For 15 single layers, the mean nearest-neighbour distance, band gap and electron affinity were calculated with vdW-DF-cx, using SIESTA. The values are collected below.

```
crystal,mean nearest-neighbour distance (Å),band gap (eV),electron affinity (eV)
GeSnSe4,2.64,0.286,5.66
ZrHf2S6,2.54,1.059,5.35
Bi2TeSe2,2.96,1.199,4.79
CrCl3,2.34,1.758,4.71
P,2.25,0.769,4.25
MnBi2Te4,2.99,0.840,4.00
PbBr2,3.05,2.959,3.91
SnI2,3.20,2.239,3.46
GeSe,2.58,1.245,3.45
PbI2,3.24,2.712,3.44
YCl3,2.64,4.893,3.41
Ge2SeS,2.50,1.317,3.37
GaN,1.86,2.332,3.03
GaAlN2,1.82,2.789,2.66
TlF,2.49,3.692,1.91
```

Of the crystals in the table, GeSnSe4 has the largest electron affinity, 5.66 eV, and TlF the smallest, 1.91 eV. In most cases a crystal whose electron affinity is larger than another's has a band gap that is smaller. This does not hold for PbBr2 against Ge2SeS. With 3.91 eV its electron affinity is larger than the 3.37 eV of Ge2SeS, but its band gap is larger: 2.959 eV compared with 1.317 eV. YCl3 and GaAlN2 likewise do not follow the pattern. YCl3 has a larger electron affinity than GaAlN2 (3.41 eV and 2.66 eV), while its band gap is larger, at 4.893 eV for YCl3 and 2.789 eV for GaAlN2. For YCl3 the electron affinity is 3.41 eV and the band gap 4.893 eV. For Ge2SeS the electron affinity is about the same, 3.37 eV, but the band gap is 1.317 eV.